### Calculated net spin moments per atom for crystals that contain vanadium

For 8 crystals that contain vanadium, r2SCAN calculations in VASP yield the net spin moments per atom shown in the table. These calculations use structures previously relaxed with PBEsol. Unlike the other columns, the mean atomic mass follows from the formula rather than from the calculations.

\begin{tabular}{lrrr}
\hline
crystal & structure & mean atomic mass (u) & net moment per atom (μB) \\
\hline
NaVO2 & R-3m & 26.5 & 0.5 \\
NaVO2 & C2/m & 26.5 & 0.0 \\
TiVMn2B2 & Fmm2 & 38.4 & 0.5 \\
YVSi2S2 & P4mm & 43.4 & 0.2 \\
Hf2TiVO8 & C2/m & 48.6 & 0.1 \\
HfVO4 & I4\_1md & 48.9 & 0.2 \\
EuVSe4 & I4\_1/amd & 86.5 & 1.0 \\
HfVSe4 & Pc & 90.9 & 0.2 \\
\hline
\end{tabular}

These results do not tie the net spin moment per atom to the mean atomic mass in any consistent way. The net spin moment per atom ranges from 0.0 μB for NaVO2 (C2/m) up to 1.0 μB for EuVSe4.